**Computed Debye temperature and Young's modulus for crystals that contain magnesium**

For 17 crystals that contain magnesium, we calculated the Debye temperature and Young's modulus. The calculations used PET-MAD-S 1.6 and were carried out in UPET. The calculations did not produce the mean atomic mass. It follows from the formula of each crystal.

\begin{tabular}{lrrrr}
\hline
crystal & structure & mean atomic mass (u) & elastic Debye temperature (K) & Young's modulus (GPa) \\
\hline
MgSnTeC & R3m & 70.66 & 241 & 54.5 \\
SrCa3Mg8 & P3m1 & 33.52 & 333 & 45.1 \\
Rb2Mg2SbP & P4mm & 62.05 & 243 & 43.8 \\
Mg3BiH3 & Pm-3m & 40.70 & 314 & 55.3 \\
CaMgS2 & Imma & 32.13 & 501 & 111.0 \\
Mg10TeSe8S & Cm & 51.72 & 260 & 46.5 \\
Mg5Al2 & C2/m & 25.07 & 425 & 63.2 \\
Mg3ZnSi4N8 & P1 & 22.67 & 846 & 279.1 \\
MgHfSi & P6\_3/mmc & 76.96 & 375 & 157.6 \\
KMgF3 & cubic perovskite & 24.08 & 581 & 131.3 \\
Mg3Sn & P6\_3/mmc & 47.91 & 258 & 45.1 \\
Mg10AlIn3 & Cm & 43.89 & 313 & 58.9 \\
MgZnH3F & Cm & 18.62 & 480 & 78.1 \\
MgGeSbAs & I2\_12\_12\_1 & 73.40 & 251 & 59.5 \\
Mg4TeSeS2 & Pm & 45.99 & 271 & 45.6 \\
Mg6Se5S & P3m1 & 47.73 & 270 & 46.8 \\
Mg3Al2S6 & Pnnm & 29.02 & 406 & 67.9 \\
\hline
\end{tabular}

There is a clear tendency here. The Young's modulus is usually higher when the Debye temperature is higher. Compare SrCa3Mg8 with MgGeSbAs. The Debye temperature is 333 K for SrCa3Mg8 and 251 K for MgGeSbAs. The Young's modulus is 45.1 GPa for SrCa3Mg8 and 59.5 GPa for MgGeSbAs. So SrCa3Mg8 has the higher Debye temperature but the lower Young's modulus. Mg3ZnSi4N8 has the highest Young's modulus in the table. The lowest belongs to Rb2Mg2SbP.